Values of mean nearest-neighbour distance, maximum zone-centre phonon frequency without LO shift and minimum optical phonon frequency for 7 crystals of space group Amm2 are given below. They were computed with UPET 0.3.1 using PET-MAD-S 1.6+D3(BJ). The column for mean atomic mass is computed from the formula alone.

```
crystal    mean nearest-neighbour distance (Å)  mean atomic mass (u)  max. phonon at Γ, no LO shift (cm⁻¹)  min. optical phonon at Γ (cm⁻¹)
Al2B4PN5                                  1.48                  16.5                                  1689                           -183.7
Al2B4AsN5                                 1.49                  20.2                                  1674                           -172.2
AlGa2B3N6                                 1.56                  23.6                                  1490                           -144.3
Al2B4SbN5                                 1.52                  24.1                                  1650                           -217.5
AlInB2P4                                  2.13                  35.9                                   681                             68.6
MoGeP2F4                                  1.89                  38.3                                   672                            -88.1
Zn4Te2SeS                                 2.45                  78.5                                   279                             46.6
```

The highest minimum optical phonon frequency in the table is that of AlInB2P4 (68.6 cm⁻¹), the lowest that of Al2B4SbN5 (-217.5 cm⁻¹). The data show a general tendency for mean nearest-neighbour distance to increase as minimum optical phonon frequency increases. The tendency does not hold for Al2B4PN5 compared with Al2B4SbN5. Although Al2B4PN5 has the higher minimum optical phonon frequency (-183.7 cm⁻¹, against -217.5 cm⁻¹ for Al2B4SbN5), its mean nearest-neighbour distance of 1.48 Å is smaller than the 1.52 Å of Al2B4SbN5. Mean minimum optical phonon frequency: -179.4 cm⁻¹ for the 4 crystals that contain nitrogen, 9.0 cm⁻¹ for the rest. Series with one element changing down a group: Al2B4PN5 -183.7 cm⁻¹, Al2B4AsN5 -172.2 cm⁻¹, Al2B4SbN5 -217.5 cm⁻¹. Minimum optical phonon frequency is not monotonic.

A negative entry in a phonon frequency column stands for an imaginary frequency and marks the corresponding structure as unstable in this form.